The following table gives minimum direct gaps for 10 crystals that contain germanium. The values were obtained with PBEsol0, as implemented in PySCF. The geometries were taken from an earlier relaxation with r2SCAN. The mean atomic mass is not a calculated result but follows directly from the formula.

| crystal | minimum direct gap (eV) | mean atomic mass (u) |
|---|---|---|
| Si3Ge4Sn (Pmm2) | 1.6 | 62 |
| Si5Ge3 (Amm2) | 1.8 | 45 |
| SiGeO4 (Cmmm) | 5.6 | 27 |
| SiGe (P-6m2) | 1.8 | 50 |
| GeTe (R3m) | 1.6 | 100 |
| TiGeO4 (Cmmm) | 3.4 | 31 |
| Ge2SnC3 (P3m1) | 2.3 | 50 |
| CdCu2GeSe4 (I-42m) | 1.1 | 79 |
| GeSnO4 (Cmmm) | 3.3 | 43 |
| ZrGeO4 (Cmmm) | 3.5 | 38 |

As a tendency, the minimum direct gap is smaller for the crystals with a higher mean atomic mass. Ge2SnC3 and Si5Ge3 run against this tendency. The mean atomic mass is 50 u for Ge2SnC3 and 45 u for Si5Ge3, but the minimum direct gap of Ge2SnC3, 2.3 eV, is larger than that of Si5Ge3, 1.8 eV. Of the crystals in the table, 4 contain oxygen. Their mean minimum direct gap is 3.9 eV, while the others average 1.7 eV. SiGeO4 shows the largest minimum direct gap in the table, 5.6 eV, while CdCu2GeSe4 shows the smallest, 1.1 eV.